This table covers 6 crystals of space group P-4m2 that contain arsenic. It gives their formation energy, lattice parameter c and mean nearest-neighbour distance, calculated with rSCAN. The program was VASP 6.6.1.

| crystal | formation energy (eV/atom) | c (Å) | mean nearest-neighbour distance (Å) |
|---|---|---|---|
| B2AsN | 0.03 | 4.2757 | 1.78 |
| B2SbAs | 0.18 | 5.0404 | 2.15 |
| B2BiAs | 0.47 | 5.1905 | 2.18 |
| GaInAs2 | -0.40 | 5.9137 | 2.52 |
| Al2SbAs | -0.42 | 5.9379 | 2.54 |
| In2AsP | -0.37 | 5.9990 | 2.59 |

The lattice parameter c is largest for In2AsP, 5.9990 Å, and smallest for B2AsN, 4.2757 Å. Every crystal holds the same place in both orders, by lattice parameter c and by mean nearest-neighbour distance. Crystals that contain boron: 3 entries, mean lattice parameter c 4.8355 Å. All others: mean lattice parameter c 5.9502 Å.